The following table summarizes calculated effective electron mass, band gap and volume per atom for 6 crystals of space group Pm. The calculations employed PBEsol as implemented in VASP 6.6.1.

```
crystal     electron mass (mₑ)  band gap (eV)  volume per atom (Å³)
Al2BAsN4                  1.10          1.224                  9.54
Al2B2PN3                  0.45          1.127                  9.73
MgZn2SnO4                 0.40          1.077                 13.38
SiSn5N8                   0.16          0.495                 15.16
MgZn4Hg3S8                0.11          0.681                 21.85
AlGa7As5P3                0.07          0.954                 21.70
```

Among the crystals considered, Al2BAsN4 has the largest band gap (1.224 eV), while SiSn5N8 has the smallest (0.495 eV). With some exceptions, the crystals with a larger band gap show a smaller volume per atom. This tendency is not without exceptions. Although MgZn4Hg3S8 has the larger band gap (0.681 eV against 0.495 eV for SiSn5N8), its volume per atom of 21.85 Å³ is larger than that of SiSn5N8, 15.16 Å³.

Calculations at the PBEsol level generally yield band gaps that are smaller than the experimental values.